Results for crystals that contain caesium: formation energy and band gap

This table holds calculated formation energy and band gap for 11 crystals that contain caesium. The method was PBEsol, run in GPAW 26.7.0. Unlike the other columns, the mean atomic mass is fixed by the formula. It was not calculated.

| crystal | structure | formation energy (eV/atom) | mean atomic mass (u) | band gap (eV) |
|---|---|---|---|---|
| Cs2Rb2Au7Sn2 | R3m | -0.31 | 157.9 | 0.0 |
| CsRbAu2Te2 | P2/m | -0.64 | 144.6 | 1.0 |
| Cs2Se | antifluorite | -1.10 | 114.9 | 1.9 |
| CsGe | Cmcm | -0.12 | 102.8 | 0.0 |
| Cs2YAsSe | P-6m2 | -0.66 | 101.7 | 0.0 |
| CsKInAgBr6 | F-43m | -1.25 | 87.4 | 0.0 |
| CsInS2 | I-42d | -0.96 | 78.0 | 1.9 |
| CsK3I2Cl2 | I4/mmm | -1.78 | 71.9 | 4.2 |
| CsW2O6 | Fd-3m | -2.22 | 66.3 | 0.0 |
| CsRbW4O12 | F-43m | -2.20 | 63.7 | 0.0 |
| CsKPdCl4 | Imma | -1.44 | 60.0 | 1.6 |

In most pairs of crystals, the one with the higher formation energy also has the higher mean atomic mass. CsGe and CsRbAu2Te2 break the tendency. With -0.12 eV/atom, the formation energy of CsGe is higher than the -0.64 eV/atom of CsRbAu2Te2. Its mean atomic mass, 102.8 u, is lower than the 144.6 u of CsRbAu2Te2. For CsGe, the formation energy is -0.12 eV/atom. No other crystal here reaches that. At the other end stands CsW2O6, with -2.22 eV/atom.